The density and effective electron mass in the following table are calculated values. They were obtained with r2SCAN in VASP 6.6.1 for 14 crystals that contain indium.

```
crystal    structure  density (g/cm³)  electron mass (mₑ)
AlIn3Sb4          Pm             5.29               0.035
In5As3P2        Imm2             5.22               0.031
Ba2InSbO6     P4/mmm             6.97               0.248
Li2ScInS4     P222_1             2.74               0.590
InPO4           Cmmm             5.82               0.267
Ga2InN3           R3             6.42               0.122
YInN2       I4_1/amd             7.01               0.197
GaInB2N4          Pm             5.16               0.284
In2BiSe4      P4/nnc             5.72               0.325
SrIn2Se4        Cccm             5.03               0.231
In2Pb2O5        Ima2             8.21               0.442
YSc2In2N5       C2/c             6.30               0.714
LuScIn2O6      I-42m             7.06               1.128
Sc5InN6        P-6m2             4.28               0.630
```

With 1.128 mₑ, the effective electron mass of LuScIn2O6 is the largest in this table. The effective electron mass of In5As3P2, 0.031 mₑ, is the smallest. In this table, the effective electron mass and the density show no clear relation. If you split the table into the 4 crystals that contain scandium and the rest, the mean effective electron mass is 0.765 mₑ for the first group and 0.218 mₑ for the second.